### Table of density and volume per atom for crystals that contain tantalum

The calculations covered 10 crystals that contain tantalum. They were done in VASP 6.6.1 with SCAN+rVV10. The table records the density and volume per atom for each.

| crystal | density (g/cm³) | volume per atom (Å³) |
|---|---|---|
| LiTaSe3 (R3c) | 6.49 | 21.75 |
| ScTaSn2O6 (Fm-3m) | 7.02 | 13.23 |
| TaP (I4_1md) | 11.38 | 15.46 |
| Ta2O5 (Cmmm) | 7.66 | 13.68 |
| TaSi2 (Fddd) | 9.15 | 14.34 |
| ScTaPb2O6 (Pmm2) | 8.97 | 13.63 |
| MgTaPt2 (P4/mmm) | 16.25 | 15.21 |
| Zr3TaC4 (Cmmm) | 8.42 | 12.39 |
| TaFePb2O6 (Pmm2) | 9.55 | 13.00 |
| TiTa2N (P4/nmm) | 12.71 | 13.85 |

LiTaSe3 had the largest volume per atom in the table, 21.75 Å³. Zr3TaC4 had the smallest, 12.39 Å³. Knowing the density did not help to predict the volume per atom here. The two were not clearly related. The rule is simple. Take the mean atomic mass in u. Divide it by the volume per atom in Å³. Multiply by 1.6605 to get the density in g/cm³.